For 7 crystals of three elements, I calculated the effective hole mass and band gap with PBE as implemented in SIESTA. The results are collected in the following table. All calculations used structures that had previously been relaxed with PBE+D3(BJ). Note on the mean atomic mass: it follows from the formula and does not depend on the calculations.

| crystal | hole mass (mₑ) | mean atomic mass (u) | band gap (eV) |
|---|---|---|---|
| Hf3Se2S4 (Cm) | 0.3 | 91.29 | 0.65 |
| MgSn3O4 (Amm2) | 0.9 | 55.55 | 0.84 |
| ZnSn3O4 (Amm2) | 0.8 | 60.69 | 0.74 |
| HfPtS4 (P2/m) | 0.6 | 83.64 | 0.64 |
| W3MoS8 (Imm2) | 0.6 | 75.33 | 0.85 |
| LuYCl6 (C2) | 1.5 | 59.57 | 4.53 |
| Hf3SeS5 (P3m1) | 0.3 | 86.08 | 0.51 |

As a rule, though with some exceptions, I find a larger effective hole mass for crystals whose band gap is larger. This does not hold for W3MoS8 and ZnSn3O4. Although the band gap of W3MoS8 is larger (0.85 eV compared with 0.74 eV), its effective hole mass of 0.6 mₑ is smaller than the 0.8 mₑ of ZnSn3O4. LuYCl6 has the largest band gap in the table, at 4.53 eV, while the smallest band gap, 0.51 eV, belongs to Hf3SeS5.